# Crystals of space group P4/mmm: calculated formation energy and mean nearest-neighbour distance

For this part of the work we calculated the formation energy and mean nearest-neighbour distance of 14 crystals of space group P4/mmm, using SevenNet-l3i5 as implemented in SevenNet, and the results are collected in the table below. We list the mean atomic mass only for reference, since it follows from the chemical formula and not from the calculations.

| crystal | formation energy (eV/atom) | mean nearest-neighbour distance (Å) | mean atomic mass (u) |
|---|---|---|---|
| LaMnZn2 | −0.05 | 2.776 | 81.2 |
| Sr2TiTaSe6 | −1.21 | 2.708 | 87.8 |
| Al3Cu | −0.09 | 2.673 | 36.1 |
| CuRu3 | 0.17 | 2.661 | 91.7 |
| Al8NiCuMo2 | −0.24 | 2.551 | 44.2 |
| Fe3Ni2 | −0.06 | 2.508 | 57.0 |
| CuRu2 | 0.94 | 2.464 | 88.6 |
| MnCo3 | 0.05 | 2.411 | 57.9 |
| HfNbPb2O6 | −2.23 | 2.231 | 78.2 |
| HfWN2 | −0.84 | 2.226 | 97.6 |
| KNb4O5F | −2.26 | 2.198 | 46.3 |
| Ca2ScNbO6 | −2.93 | 2.132 | 31.4 |
| Ca2TiSnO6 | −2.57 | 2.116 | 34.3 |
| La2MgGeO6 | −2.73 | 2.057 | 47.1 |

The formation energy ranges from −2.93 eV/atom for Ca2ScNbO6 up to 0.94 eV/atom for CuRu2. As the formation energy becomes higher, the mean nearest-neighbour distance generally becomes larger as well, though a few crystals may depart from this pattern. The comparison between MnCo3 and Sr2TiTaSe6 runs the other way. Although the formation energy of MnCo3 is higher, at 0.05 eV/atom against −1.21 eV/atom, its mean nearest-neighbour distance is smaller, at 2.411 Å against 2.708 Å. The mean formation energy of the 5 crystals that contain oxygen is −2.54 eV/atom. The crystals that remain have a mean formation energy of −0.15 eV/atom.